**Distance to the site's neighbours and change in volume per atom of point defects in crystals that contain indium**

Listed are 21 point defects in crystals that contain indium with their distance to the site's neighbours and change in volume per atom, as calculated with CHGNet 0.3.0 in the chgnet package.

```
crystal,crystal structure,defect,mean distance to neighbours (Å),change in volume (%)
InBPN,P3m1,11.1% Sn,2.40,2.67
Sc3InN4,P4/mmm,"Zn-doped, cell of 32 atoms",2.27,-1.59
Li2InNi,F-43m,25% Co,2.67,-0.57
AlGaIn2O6,R3,"Zn-doped, cell of 40 atoms",2.16,1.41
Al2In3AsP4,Cm,"Hg-doped, cell of 30 atoms",2.59,0.05
Al3Ga2InSb6,P3m1,"Cd-doped, cell of 36 atoms",2.82,0.61
TaInO4,P2/c,6.25% P,2.48,5.15
In4Sb2AsP,Cm,"25% Si, +3% biaxial strain in the (001) plane",2.57,-3.29
InAlN2,P3m1,11.1% Cd,2.22,0.01
GaInAsP,R3m,"Zn-doped, cell of 28 atoms",2.46,-0.04
ScGaIn2O6,R3,"Ge-doped, cell of 40 atoms",1.96,0.16
AlIn3As4,P-43m,"Si-doped, cell of 32 atoms",2.51,-0.58
AlIn6Sb4P3,R3m,"Ti-doped, cell of 42 atoms",2.45,-1.11
Nb2InC,P6_3/mmc,"W-doped, cell of 32 atoms",2.15,-0.65
AlIn6As7,Cm,"Cd-doped, cell of 28 atoms",2.68,-0.03
InPd,P4/mmm,"12.5% Hg, +1% biaxial strain in the (001) plane",2.99,0.28
In2O3,R-3c,3.57% Au,2.35,0.30
InSb,Cmc2_1,"6.25% Ti, +3.6% biaxial strain in the (11-20) plane",2.66,-0.87
Ga2In2As3P,R3m,8.33% Ge,2.58,-0.27
Sc3AlInN5,Cm,"Ga-doped, cell of 30 atoms",2.23,-0.53
ScInO3,R-3,12.5% Sn,2.13,-0.43
```

In this set, the change in volume per atom does not follow the distance to the site's neighbours in any clear way. Of the crystals listed, InPd with 12.5% Hg has the largest distance to the site's neighbours (2.99 Å) and Ge-doped ScGaIn2O6 the smallest distance to the site's neighbours (1.96 Å).